### Crystals that contain tungsten: minimum direct gaps

This table covers 11 crystals that contain tungsten. It shows minimum direct gaps. These were computed with HSE06@PBE, using GPAW 26.7.0. The atomic positions and cells were first relaxed with rev-vdW-DF2. Unlike the other columns, the mean atomic mass is not computed. The formula gives it.

```
crystal            mean atomic mass (u)  minimum direct gap (eV)
WMo3O12 (Cm)                         41                    4.079
WMo3O8 (P-6m2)                       50                    2.074
WMoS4 (Pmma)                         68                    1.996
WO2 (R3m)                            72                    2.236
W2SeS3 (Cm)                          90                    1.972
W2Mo2TeSe7 (Pm)                     103                    1.651
WMo3Te3Se5 (P3m1)                   104                    1.268
WMo3Te5Se3 (P3m1)                   112                    1.073
WTeS (Pm)                           114                    1.181
WMo3Te6Se2 (P3m1)                   116                    1.285
W2TeSe3 (C2/m)                      122                    1.573
```

The minimum direct gap ranges from 1.073 eV for WMo3Te5Se3 to 4.079 eV for WMo3O12. Sort the crystals by minimum direct gap. The mean atomic mass then mostly falls along the list. So a larger minimum direct gap tends to go with a lower mean atomic mass.

The tendency does not hold for W2TeSe3 and WMo3Te5Se3. The minimum direct gap is 1.573 eV for W2TeSe3 and 1.073 eV for WMo3Te5Se3. The mean atomic mass is 122 u for W2TeSe3 and 112 u for WMo3Te5Se3, so higher for W2TeSe3. Consider the 3 crystals that contain oxygen. On average their minimum direct gap is 2.796 eV. The remaining crystals average 1.500 eV.